Using AM05 in Quantum ESPRESSO, we calculated the net spin moment per atom and Fermi velocity of 8 crystals that contain cobalt, and the results are collected in the table below. Each structure had first been relaxed with PBE, a separate method from that used for the calculations themselves. The mean atomic mass is given by the formula of each crystal, not by the calculations.

```
crystal            mean atomic mass (u)  net moment per atom (μB)  mean Fermi velocity (×10⁵ m/s)
Fe2CoPd (P4/mmm)                  69.26                       1.9                           3.274
FeCo (CsCl type)                  57.39                       2.2                           3.193
Co3Cu (R-3m)                      60.09                       1.3                           3.008
Co3Rh (R-3m)                      69.93                       1.5                           2.983
TaCoRe (P3m1)                    142.03                       0.7                           2.962
TaCoMo (P3m1)                    111.94                       0.6                           2.938
TaCrCo (P3m1)                     97.29                       1.0                           2.535
CdCo2Hg (Heusler)                107.72                       0.0                           1.240
```

As a loose trend, the Fermi velocity is higher in those crystals whose net spin moment per atom is larger. The comparison of FeCo with Fe2CoPd goes against the trend. With 2.2 μB to 1.9 μB, FeCo has the larger net spin moment per atom, but with 3.193 ×10⁵ m/s to 3.274 ×10⁵ m/s, its Fermi velocity is the lower of the two.